## Calculated outward shift of the neighbours and maximum shift of a host atom of point defects in crystals that contain germanium

Listed here are the outward shift of the neighbours and maximum shift of a host atom of 19 point defects in crystals that contain germanium, as obtained from Tersoff calculations run in LAMMPS 22 Jul 2025.

| crystal | crystal structure | defect | mean outward shift of neighbours (Å) | max. shift of a host atom (Å) |
|---|---|---|---|---|
| Si9Ge5 | R3m | Ge vacancy (site 2 of 5), cell of 41 atoms | -0.67 | 2.598 |
| Si3Ge13 | Cm | Ge vacancy (site 12 of 13), cell of 31 atoms | -0.64 | 2.532 |
| Si3Ge2 | R3m | Ge vacancy (next to 1 Ge and 3 Si), cell of 29 atoms | -0.63 | 2.509 |
| Si5Ge2 | R3m | Si vacancy (site 4 of 10), cell of 41 atoms | -0.45 | 1.135 |
| Si13Ge | R3m | Si vacancy (site 10 of 13), cell of 41 atoms | -0.07 | 0.583 |
| Si2Ge | Cm | Ge-on-Si antisite (site 2 of 8), cell of 24 atoms | 0.03 | 0.038 |
| Si3Ge4 | R3m | Ge-on-Si antisite (site 6 of 6), cell of 42 atoms | 0.03 | 0.034 |
| Si5Ge | P-3m1 | Ge-on-Si antisite (site 1 of 5), cell of 48 atoms | 0.03 | 0.038 |
| Si3Ge7 | R3m | Ge-on-Si antisite (site 2 of 3), cell of 30 atoms | 0.03 | 0.035 |
| Ge | P6_3/mmc | Ge vacancy (site 1 of 2), −3% biaxial strain in the (0001) plane, cell of 31 atoms | 0.07 | 0.105 |
| Si3Ge5 | P3m1 | Ge vacancy (site 4 of 5), cell of 31 atoms | 0.08 | 0.142 |
| SiGe3 | C2/m | Ge vacancy (site 2 of 6), cell of 31 atoms | 0.09 | 0.131 |
| SiGe7 | P-43m | Ge vacancy (next to 4 Ge), cell of 63 atoms | 0.12 | 0.117 |
| Si4Ge | R3m | Si vacancy (site 4 of 8), cell of 29 atoms | 0.15 | 0.252 |
| Si5Ge3 | Amm2 | Ge vacancy (site 1 of 2), cell of 31 atoms | 0.16 | 0.182 |
| Si11Ge3 | Cm | Ge vacancy (site 2 of 3), cell of 55 atoms | 0.17 | 0.195 |
| Si13Ge3 | Cm | Ge vacancy (site 3 of 3), cell of 31 atoms | 0.17 | 0.232 |
| Si7Ge5 | Cm | Si vacancy (site 7 of 7), cell of 23 atoms | 0.18 | 0.836 |
| Si9Ge | Cm | Si vacancy (site 7 of 9), cell of 29 atoms | 0.21 | 0.237 |

The maximum shift of a host atom does not follow the outward shift of the neighbours in any clear way here. The largest maximum shift of a host atom in the table belongs to the Ge vacancy in Si9Ge5, at 2.598 Å. The smallest belongs to the Ge-on-Si antisite in Si3Ge4, at 0.034 Å.